For 18 crystals that contain indium, Young's modulus, elastic constant C12, volume per atom and longitudinal speed of sound were computed at the PET-OMat-S level with UPET 0.3.1, as listed below.

| crystal | Young's modulus (GPa) | C12 (GPa) | volume per atom (Å³) | longitudinal speed of sound (km/s) |
|---|---|---|---|---|
| ScGaIn2O6 (P-6m2) | 171 | 141.80 | 12.63 | 6.489 |
| Al3InNi4 (Im-3m) | 161 | 129.75 | 12.98 | 5.769 |
| TiIn2CoN4 (P-6m2) | 88 | 124.59 | 13.44 | 5.389 |
| InPd6Sn (Fm-3m) | 124 | 124.19 | 16.46 | 4.291 |
| V3In2N (P4_132) | 173 | 116.27 | 14.17 | 5.596 |
| YAl2InN4 (P-42m) | 155 | 109.29 | 13.66 | 6.834 |
| AlInCdO4 (R3m) | 118 | 104.27 | 12.70 | 5.841 |
| ScInN2 (I-42d) | 122 | 103.79 | 15.37 | 6.056 |
| In2Ni3Au (P6/mmm) | 98 | 100.80 | 17.19 | 4.026 |
| Sc5In2N7 (I4/mmm) | 302 | 67.14 | 11.99 | 7.962 |
| In5Ni2Ag2Bi (P3m1) | 41 | 60.07 | 21.79 | 3.071 |
| In2NiSn (P4/mmm) | 21 | 47.83 | 21.34 | 2.926 |
| LaIn (CsCl type) | 40 | 44.19 | 31.08 | 3.126 |
| InCuSnBi (P3m1) | 25 | 36.50 | 25.97 | 2.496 |
| In7As6P (R3m) | 68 | 31.28 | 29.20 | 4.032 |
| GaIn4Sb3As2 (R3m) | 51 | 28.77 | 32.67 | 3.569 |
| Al4InSb5 (R3m) | 63 | 28.65 | 31.41 | 4.222 |
| GaIn2As3 (I-4m2) | 70 | 22.24 | 27.66 | 4.103 |

As a rule, the entries with higher elastic constants C12 show smaller volumes per atom. The trend breaks for InPd6Sn and Sc5In2N7. Although the elastic constant C12 of InPd6Sn is higher, at 124.19 GPa against 67.14 GPa, its volume per atom of 16.46 Å³ is larger than the 11.99 Å³ of Sc5In2N7. The volume per atom is largest for GaIn4Sb3As2 at 32.67 Å³ and smallest for Sc5In2N7 at 11.99 Å³.